Computed minimum optical phonon frequency, Young's modulus, density and bulk modulus across crystals that contain yttrium

The table below lists the minimum optical phonon frequency, Young's modulus, density and bulk modulus of 7 crystals that contain yttrium, all calculated with SevenNet-0 in SevenNet.

```
crystal,structure,min. optical phonon at Γ (cm⁻¹),Young's modulus (GPa),density (g/cm³),bulk modulus (GPa)
YAl4N5,R-3m,110,216.70,4.54,226.3
YSc4N5,Immm,141,264.41,4.61,195.9
YScN2,P4/nmm,131,255.23,5.06,180.8
YAlIn2N4,P3m1,57,110.94,5.41,118.4
YZr3HfAlN2,P3m1,41,112.35,6.82,124.8
YInN2,C2/m,88,186.39,6.87,149.5
LaYTa2O8,C2,97,146.51,7.43,132.9
```

In terms of density, YAl4N5 sits at the low end with 4.54 g/cm³ and LaYTa2O8 at the high end with 7.43 g/cm³. There is a rough trend that the density is lower where the bulk modulus is higher. YInN2 and YAlIn2N4 go the other way. Although the bulk modulus of YInN2 (149.5 GPa) is higher than that of YAlIn2N4 (118.4 GPa), the density of YInN2 (6.87 g/cm³) is higher than that of YAlIn2N4 (5.41 g/cm³).